Calculated volume per atom and formation energy of crystals of space group C2/c

Here 8 crystals of space group C2/c are set side by side by their volume per atom and formation energy. Every value was computed with PBE using VASP.

| crystal | volume per atom (Å³) | formation energy (eV/atom) |
|---|---|---|
| CaLa2Co2 | 26.6 | 0.00 |
| Sc3AlInN5 | 11.2 | -1.25 |
| HoFe8Pb3 | 16.7 | 0.31 |
| Tb2TlCo2 | 20.4 | -0.20 |
| ScAlInN3 | 11.1 | -0.80 |
| NbMn2P12 | 15.0 | -0.41 |
| HfCr2P12 | 16.0 | -0.38 |
| V2MoP12 | 15.6 | -0.29 |

There is a general trend linking the two properties. Crystals whose volume per atom is larger mostly have a formation energy that is higher too. Not every crystal follows suit. Although CaLa2Co2 exceeds HoFe8Pb3 in volume per atom, with 26.6 Å³ against 16.7 Å³, its formation energy of 0.00 eV/atom is lower than that of HoFe8Pb3, which is 0.31 eV/atom.